## Table of degree of spin polarisation near the Fermi level, density of states near the Fermi level and net spin moment per atom for crystals of space group P4/mmm

13 crystals of space group P4/mmm were calculated with r2SCAN in the unnamed plane-wave code. The table gives their degree of spin polarisation near the Fermi level, density of states near the Fermi level and net spin moment per atom. All geometries come from a prior relaxation with PBEsol.

```
crystal    degree of spin polarisation (%)  DOS within 0.2 eV of the Fermi level (states/eV per atom)  net moment per atom (μB)
Sr2TiCrO6                           100.00                                                        0.3                       0.2
Sr2RuPbO6                            74.61                                                        0.3                       0.3
Fe6AgPt                              73.22                                                        1.0                       2.2
Fe6AuPt                              72.75                                                        1.0                       2.2
FeNiAu2                              70.84                                                        0.9                       1.0
Fe6CuPt                              70.23                                                        0.8                       2.1
FeCo3                                65.08                                                        0.7                       2.0
FeCo2Ni                              60.41                                                        0.7                       1.7
ZnCoPb2O4                            53.74                                                        0.3                       0.3
K2MnCoF6                             27.97                                                        0.1                       0.8
In2CoCu                              27.69                                                        0.3                       0.2
Mn3BN3                               26.01                                                        0.4                       1.5
Fe2NiRu                              24.72                                                        1.2                       1.9
```

The density of states near the Fermi level is highest for Fe2NiRu at 1.2 states/eV per atom and lowest for K2MnCoF6 at 0.1 states/eV per atom. As a rule, the entries with higher densities of states near the Fermi level also show larger net spin moments per atom.

Sr2TiCrO6 and K2MnCoF6 go against this: Sr2TiCrO6 has the higher density of states near the Fermi level (0.3 states/eV per atom against 0.1 states/eV per atom), yet its net spin moment per atom is smaller, 0.2 μB against 0.8 μB. For the remaining entries the mean density of states near the Fermi level is 0.3 states/eV per atom, against 0.9 states/eV per atom for the 7 that contain iron.